Calculated work function, maximum atomic spin moment and surface energy for films that contain selenium

Using Quantum ESPRESSO with PBE, the work function, maximum atomic spin moment and surface energy were calculated for 6 films that contain selenium. The table shows the results.

```
crystal,crystal structure,film,work function (eV),max. spin moment of an atom (μB),surface energy (J/m²)
Fe3Se4(010),C2/m,6.8 Å,4.939,2.1,0.470
FeCo2Se4(001),C2/m,5.4 Å,5.054,2.1,0.640
MnCuSe2(11-20),R-3m,3.7 Å,5.266,3.6,0.206
SrCo2SeC(100),I4mm,5.4 Å,3.449,0.2,0.925
FeSe(11-20),NiAs type,5.7 Å,4.863,2.4,0.618
CrAgSe2(11-20),R3m,5.6 Å,5.028,2.9,0.469
```

Of all the crystals listed, MnCuSe2(11-20) has the largest maximum atomic spin moment (3.6 μB) and SrCo2SeC(100) the smallest (0.2 μB). On the whole, the maximum atomic spin moment is smaller where the surface energy is higher. Against this tendency, FeSe(11-20) has a higher surface energy than Fe3Se4(010) (0.618 J/m² against 0.470 J/m²) and still a larger maximum atomic spin moment (2.4 μB against 2.1 μB).